Calculations with optPBE-vdW, carried out in VASP 6.6.1, gave the mean nearest-neighbour distance, density and formation energy of 13 crystals that contain copper shown in the table. Unlike the other columns, the mean atomic mass was derived from the chemical formula rather than from the calculations.

| crystal | structure | mean nearest-neighbour distance (Å) | density (g/cm³) | mean atomic mass (u) | formation energy (eV/atom) |
|---|---|---|---|---|---|
| GaCuO2 | R-3m | 1.9163 | 6.0 | 41 | -1.49 |
| YAl2Cu3O6 | C2/m | 1.9195 | 5.0 | 36 | -2.33 |
| CuAuO2 | R-3m | 1.9244 | 8.2 | 73 | -0.19 |
| SrCuO2 | P4/mmm | 2.1491 | 5.6 | 46 | -1.95 |
| CrCoCuS4 | P222 | 2.1846 | 3.5 | 43 | -0.54 |
| CrCu2S4 | P-42m | 2.1887 | 3.5 | 44 | -0.50 |
| ZnCuAgSiSe4 | I-4 | 2.4205 | 5.1 | 73 | -0.36 |
| MgCuAgSiSe4 | I-4 | 2.4289 | 4.6 | 67 | -0.52 |
| Al3Cu2 | P-3m1 | 2.4824 | 4.6 | 42 | -0.16 |
| Al3NiCuRu | P3m1 | 2.5423 | 6.4 | 51 | -0.51 |
| Cu4SiGeTe6 | Cm | 2.5898 | 5.6 | 93 | -0.07 |
| ZnCu2GeTe4 | I-4 | 2.6224 | 5.6 | 97 | -0.18 |
| TiNbCu | P4/nmm | 2.7088 | 7.2 | 68 | -0.09 |

On the whole, the formation energy and the mean nearest-neighbour distance rose together: crystals whose formation energy was higher mostly also had a larger mean nearest-neighbour distance. Compared with MgCuAgSiSe4, CuAuO2 had a higher formation energy (-0.19 eV/atom against -0.52 eV/atom) but a smaller mean nearest-neighbour distance (1.9244 Å against 2.4289 Å), contrary to the trend.